This table lists the elastic constant C11 and Debye temperature of 10 crystals that contain carbon, which I calculated with MACE-MPA-0 in MACE.

| crystal | structure | C11 (GPa) | elastic Debye temperature (K) |
|---|---|---|---|
| Mn2ZnFeC | P4/mmm | 277.7 | 520.57 |
| Ti5CN4 | I4/m | 550.9 | 940.41 |
| TiNbSiC | R3m | 281.4 | 489.02 |
| Ti3Nb3C2N4 | P3m1 | 461.1 | 691.53 |
| TiCrC | P3m1 | 324.7 | 583.44 |
| WSiC2 | P-4m2 | 306.9 | 423.90 |
| Ti3V3Al2C4 | P3m1 | 376.1 | 756.19 |
| NbSnC2 | P-4m2 | 145.4 | 304.47 |
| Ge5C3 | P-43m | 233.5 | 445.40 |
| NbCrSiC | R3m | 242.4 | 483.21 |

The Debye temperature ranges from 304.47 K for NbSnC2 up to 940.41 K for Ti5CN4. Crystals with a higher elastic constant C11 mostly have a higher Debye temperature as well. This does not hold for WSiC2 and Mn2ZnFeC: WSiC2 has the higher elastic constant C11 of the two, 306.9 GPa against 277.7 GPa, and still the lower Debye temperature, 423.90 K against 520.57 K. The mean Debye temperature comes to 692.12 K over the 5 crystals that contain titanium, and to 435.51 K over all others.